Below are the formation energy, band gap and lattice parameter a of 8 crystals of space group R-3 that contain fluorine, all calculated with HSE06 using the unnamed code.

\begin{tabular}{lrrr}
\hline
crystal & formation energy (eV/atom) & band gap (eV) & a (Å) \\
\hline
MnCoF6 & -2.5001 & 2.648 & 5.166 \\
CoPtF6 & -1.9012 & 3.690 & 5.143 \\
MnNiF6 & -2.4583 & 3.769 & 5.068 \\
InSbF6 & -2.2949 & 4.772 & 7.810 \\
InPF6 & -2.5723 & 6.003 & 7.621 \\
MgTiF6 & -3.6725 & 6.936 & 5.438 \\
MgZrF6 & -3.8790 & 9.217 & 5.651 \\
MgHfF6 & -3.8950 & 9.707 & 5.640 \\
\hline
\end{tabular}

The formation energy and the band gap tend to move in opposite directions in this set. Against this trend, InSbF6 has a band gap of 4.772 eV, which is larger than the 2.648 eV of MnCoF6, although its formation energy of -2.2949 eV/atom is higher than the -2.5001 eV/atom of MnCoF6. Along MgTiF6 -3.6725 eV/atom, MgZrF6 -3.8790 eV/atom, MgHfF6 -3.8950 eV/atom, where one element moves down its group, the formation energy falls step by step.